### Bulk modulus, formation energy and density for crystals that contain zirconium

For a first look at crystals that contain zirconium, the table shows the bulk modulus, formation energy and density of 7 of them, as calculated with PBE in the unnamed code.

\begin{tabular}{lrrrr}
\hline
crystal & structure & bulk modulus (GPa) & formation energy (eV/atom) & density (g/cm³) \\
\hline
Lu3ZrS4 & Pm-3m & 107.7 & -1.70 & 8.084 \\
Ba4Zr2SnPbO12 & I4/mmm & 134.2 & -2.60 & 6.809 \\
ZrHfSi2O8 & I-4m2 & 208.6 & -3.13 & 5.644 \\
ZrHfBe10 & P6/mmm & 128.9 & -0.24 & 4.848 \\
ZrZnCu2S4 & I-4 & 71.9 & -0.80 & 4.211 \\
ZrSiN2O & P2\_1 & 84.7 & -1.74 & 3.373 \\
Zr2GeO6 & C2 & 7.4 & -2.66 & 2.981 \\
\hline
\end{tabular}

- The bulk modulus runs from 7.4 GPa for Zr2GeO6 up to 208.6 GPa for ZrHfSi2O8.
- There is a tendency here: a higher bulk modulus usually goes along with a higher density.
- ZrHfSi2O8 and Lu3ZrS4 go against this. With 208.6 GPa, ZrHfSi2O8 has the higher bulk modulus (for Lu3ZrS4 it is 107.7 GPa), but the density of ZrHfSi2O8, 5.644 g/cm³, is lower than that of Lu3ZrS4, 8.084 g/cm³.

Calculations of this kind say nothing about whether each of these crystals can be made, and some of them exist only on paper.